This brief covers 19 crystals of three elements. Their mean nearest-neighbour distance and minimum direct gap, as listed in the table, were calculated with PBEsol in VASP.

<table>
<tr><th>crystal</th><th>structure</th><th>mean nearest-neighbour distance (Å)</th><th>minimum direct gap (eV)</th></tr>
<tr><td>Mg4CI4</td><td>I4/mmm</td><td>2.70</td><td>0.529</td></tr>
<tr><td>Ca2SnO4</td><td>I4/mmm</td><td>2.06</td><td>3.345</td></tr>
<tr><td>La2PbS4</td><td>I-42d</td><td>2.90</td><td>2.196</td></tr>
<tr><td>SnClF</td><td>P6_3/mmc</td><td>2.43</td><td>2.384</td></tr>
<tr><td>CsAgO</td><td>I4/mmm</td><td>2.34</td><td>1.417</td></tr>
<tr><td>ZnBeSe2</td><td>I-42d</td><td>2.28</td><td>2.507</td></tr>
<tr><td>InCuF4</td><td>C2/m</td><td>2.04</td><td>0.211</td></tr>
<tr><td>In4Si3O12</td><td>I-43d</td><td>1.75</td><td>1.321</td></tr>
<tr><td>Ag3PbP7</td><td>P2_1/m</td><td>2.31</td><td>0.448</td></tr>
<tr><td>Ga3AlN4</td><td>I-42m</td><td>1.91</td><td>2.296</td></tr>
<tr><td>CaY2Se4</td><td>spinel</td><td>2.81</td><td>2.038</td></tr>
<tr><td>Al4GaN5</td><td>R-3m</td><td>2.03</td><td>4.057</td></tr>
<tr><td>LaSeO</td><td>Cmce</td><td>2.39</td><td>1.327</td></tr>
<tr><td>NaLi2F3</td><td>Immm</td><td>2.02</td><td>7.471</td></tr>
<tr><td>Si2BP</td><td>I-42d</td><td>2.08</td><td>0.226</td></tr>
<tr><td>LiCuO</td><td>Cmcm</td><td>1.84</td><td>1.209</td></tr>
<tr><td>LiAsSe2</td><td>Cc</td><td>2.47</td><td>0.610</td></tr>
<tr><td>YAl2N3</td><td>P-3m1</td><td>2.14</td><td>1.333</td></tr>
<tr><td>CsAsCl4</td><td>Cmmm</td><td>2.61</td><td>2.172</td></tr>
</table>

The largest minimum direct gap in the table belongs to NaLi2F3 (7.471 eV). The smallest belongs to InCuF4 (0.211 eV). Comparing minimum direct gap with mean nearest-neighbour distance across the table reveals no clear trend. A close agreement in minimum direct gap between In4Si3O12 (1.321 eV) and LaSeO (1.327 eV) is not reflected in their mean nearest-neighbour distance, which is 1.75 Å for In4Si3O12 and 2.39 Å for LaSeO. A mean minimum direct gap of 3.355 eV is found for the 3 entries that contain fluorine, as against 1.689 eV for the others.